This table contains 9 films with (110) faces. Their density of states near the Fermi level and maximum atomic spin moment were computed in VASP with r2SCAN+rVV10. The crystal structures had been relaxed with PBEsol before these calculations were made.

```
crystal        crystal structure   film  DOS within 0.2 eV of the Fermi level (states/eV per atom)  max. spin moment of an atom (μB)
CrFeRh2(110)                Pmmm  4.2 Å                                                        1.1                               3.3
MnFeNi(110)                 I4mm  8.6 Å                                                        0.7                               4.0
CoNiSi2(110)                Pmm2  6.5 Å                                                        0.5                               0.8
AlCoCuW(110)                P4mm  5.9 Å                                                        0.6                               1.4
FeNi(110)                 P4/mmm  3.5 Å                                                        0.9                               3.1
MnFeCoNi(110)               Pmm2  4.0 Å                                                        0.7                               3.9
CoNiRu2(110)                Pmmm  6.3 Å                                                        1.0                               1.8
TiNi2W(110)               P4/mmm  7.5 Å                                                        1.0                               0.8
FeW3(110)                  Fm-3m  8.7 Å                                                        0.8                               2.6
```

The 5 crystals that contain iron have a mean maximum atomic spin moment of 3.4 μB. For the others, the mean is 1.2 μB. Across these crystals, the density of states near the Fermi level gives no clear indication of the maximum atomic spin moment.